Calculated minimum direct gap and effective electron mass of crystals of four elements

The minimum direct gap and effective electron mass of 15 crystals of four elements are listed below. They were computed with VASP, using LAK. The structures used here come from an earlier relaxation with PBEsol.

```
crystal      structure  minimum direct gap (eV)  electron mass (mₑ)
GaInBP3           P3m1                      0.7                0.21
Mg3HgTe3S         Pmm2                      1.8                0.23
Mg3TeSeS          Imm2                      3.0                0.29
LiLu4InS8        F-43m                      1.7                0.32
LuGa2InO6        P-3m1                      3.1                0.32
CsKIBr            P4mm                      4.4                0.37
ZrTiGe2O6         P4mm                      3.1                0.42
Ca2ZrSnO6         Amm2                      4.1                0.43
Y2Pd2SiTe          R3m                      0.8                0.43
ZrGe2SnO6         Amm2                      2.0                0.43
Y3Sc2In3O12         R3                      4.0                0.43
CsPH2O4         P2_1/m                      5.9                0.46
LuYSi2O7            C2                      5.5                0.51
Li6HS2Br            C2                      4.5                0.53
K3NaCr2O8        P-3m1                      3.3                5.16
```

As a tendency, the minimum direct gap is larger in crystals whose effective electron mass is larger. This does not hold for every pair. Y2Pd2SiTe does not fit the pattern when set beside LuGa2InO6. Its effective electron mass is larger (0.43 mₑ against 0.32 mₑ). Its minimum direct gap is smaller (0.8 eV against 3.1 eV). At the top of the range in effective electron mass stands K3NaCr2O8, with 5.16 mₑ. At the bottom stands GaInBP3, with 0.21 mₑ.

These results say nothing about whether each crystal can be made. Some have so far only been described on paper.